Work function and density of states near the Fermi level of films with (100) faces

For 12 films with (100) faces, the table gives the work function and density of states near the Fermi level as obtained from PBE calculations carried out with GPAW 26.7.0. The crystal structures used here had been relaxed beforehand with PBEsol.

```
crystal	crystal structure	film	work function (eV)	DOS within 0.2 eV of the Fermi level (states/eV per atom)
Si3Ge2C(100)	I-4m2	7.2 Å	4.60	0.241
AuSn2Sb2(100)	Aea2	9.9 Å	4.04	0.346
HgTe(100)	I-4m2	14.7 Å	4.43	0.358
HfSi2(100)	Fddd	5.0 Å	3.67	0.436
HfTiSi3Ge(100)	C2	6.5 Å	4.11	0.554
Ti4CuSi3(100)	–	13 Å, Cu at the surface	3.04	0.660
Ru2AsP(100)	Pmn2_1	9.6 Å	4.90	0.683
TiMoSi2(100)	Pmn2_1	7.9 Å	4.27	0.710
RhTe2(100)	Pnnm	5.4 Å	4.57	0.788
TaVP2(100)	Imm2	6.4 Å	4.76	0.793
FeCo(100)	Cmmm	9.7 Å	3.41	1.108
Co2C(100)	Pnnm	10.7 Å	4.67	1.182
```

The highest density of states near the Fermi level in the table belongs to Co2C(100) (1.182 states/eV per atom), the lowest to Si3Ge2C(100) (0.241 states/eV per atom). The work function does not follow the density of states near the Fermi level in any recognisable way here.